# Results for point defects in crystals that contain carbon: change in volume per atom and density of states near the Fermi level

With the unnamed code, the change in volume per atom and density of states near the Fermi level were computed at the r2SCAN level for 10 point defects in crystals that contain carbon, which are collected in the following table.

| crystal | crystal structure | defect | change in volume (%) | DOS within 0.4 eV of the Fermi level (states/eV per atom) |
|---|---|---|---|---|
| Ta3Nb3C2N4 | Cm | 25% Si | 4.4 | 0.35 |
| TaVC2 | P4/mmm | Zr-doped, cell of 32 atoms | 1.1 | 0.47 |
| ZrHfCO | R3m | F-doped, cell of 28 atoms | 1.1 | 0.30 |
| Si6GeC5 | Pmm2 | Ga-doped, cell of 48 atoms | 0.9 | 0.05 |
| Hf4TiC5 | R-3m | 5% B | 0.5 | 0.15 |
| Sc6In2CN | Fm-3m | Pb-doped, cell of 40 atoms | 0.1 | 0.36 |
| Si5GeSnC | Cm | Al-doped, cell of 32 atoms | 0.0 | 0.11 |
| HfTa2C3 | Immm | N-doped, cell of 30 atoms | -0.2 | 0.26 |
| W2C | P-31m | Cr-doped, cell of 27 atoms | -1.1 | 0.56 |
| YC2 | I4/mmm | Lu-doped, cell of 24 atoms | -1.1 | 0.25 |

Within this set of crystals, the density of states near the Fermi level cannot be inferred from the change in volume per atom, since no clear connection between the two is present.